For 7 crystals that contain palladium, the mean nearest-neighbour distances were computed with MACE-MPA-0 in MACE. The table shows them. The mean atomic mass in the table is not a calculated result. It follows from the formula.

```
crystal      structure  mean atomic mass (u)  mean nearest-neighbour distance (Å)
Pd2Pt2Si3Ge         Pm                 94.99                               2.4599
Fe3Pd3Pt2        P-4m2                109.62                               2.7158
InCu3PdBi        P-6m2                103.48                               2.6448
NiPdSiGe            Pm                 66.46                               2.3776
CoNi3Pd2          Amm2                 74.64                               2.5159
Fe7Pd6Pt        P4/mmm                 87.47                               2.6945
HfPd3         P6_3/mmc                124.44                               2.8134
```

- The mean nearest-neighbour distance ranges from 2.3776 Å for NiPdSiGe to 2.8134 Å for HfPd3.
- As a tendency, a higher mean atomic mass goes with a larger mean nearest-neighbour distance.
- Pd2Pt2Si3Ge and CoNi3Pd2 go against this. The mean atomic mass of Pd2Pt2Si3Ge is higher (94.99 u against 74.64 u), but its mean nearest-neighbour distance is smaller (2.4599 Å against 2.5159 Å).